### Computed band gap, mean nearest-neighbour distance and ionisation energy for films that contain oxygen

Listed below are band gap, mean nearest-neighbour distance and ionisation energy of 15 films that contain oxygen. Every value was calculated with PBE using the unnamed code.

```
crystal	crystal structure	film	band gap (eV)	mean nearest-neighbour distance (Å)	ionisation energy (eV)
SnSiO4(100)	I-4	7.9 Å	3.0	1.6891	8.3
Mg2As2O7(110)	C2/m	10.4 Å	3.3	1.7646	7.6
V2Cd2O7(110)	C2/m	16.6 Å	2.6	1.8143	7.2
LiNbO3(11-20)	R3c	5.2 Å	3.3	1.8789	6.7
AlInCu2O4(10-10)	P-3m1	5.4 Å	0.6	1.8832	5.0
ScAlO3(11-20)	R3c	7.7 Å	3.7	1.8859	6.6
ZnO(110)	zinc blende	6.5 Å	1.4	1.9230	6.0
In3Cu5O4(100)	P2	4.5 Å	0.4	1.9398	4.2
Ag2O3(010)	Fdd2	9.7 Å	0.2	1.9890	6.6
Zr3HfO8(010)	Immm	6.9 Å	3.8	2.0010	7.3
MgZnCdO3(11-20)	P3m1	9.4 Å	0.8	2.0341	5.1
MgCd3O4(010)	Cm	7.1 Å	1.1	2.0509	5.8
Sr2ZrTiO6(100)	I4/m	11.4 Å	3.0	2.0572	6.0
BaZrO3(100)	I4/mcm	6.0 Å	3.5	2.1291	4.7
NaLaSeO(11-20)	R3m	12.0 Å	1.8	2.4599	4.1
```

Crystals with a higher ionisation energy mostly have a smaller mean nearest-neighbour distance, though not without exceptions. Zr3HfO8(010) runs against this: its ionisation energy is higher than that of AlInCu2O4(10-10) (7.3 eV against 5.0 eV), yet its mean nearest-neighbour distance, 2.0010 Å, is larger than the 1.8832 Å of AlInCu2O4(10-10). The same kind of exception occurs for Sr2ZrTiO6(100) against In3Cu5O4(100). With 6.0 eV, Sr2ZrTiO6(100) has the higher ionisation energy of the two (4.2 eV for In3Cu5O4(100)), while its mean nearest-neighbour distance of 2.0572 Å is larger than the 1.9398 Å of In3Cu5O4(100). Of the crystals in the table, SnSiO4(100) has the highest ionisation energy, 8.3 eV, and NaLaSeO(11-20) the lowest ionisation energy, 4.1 eV.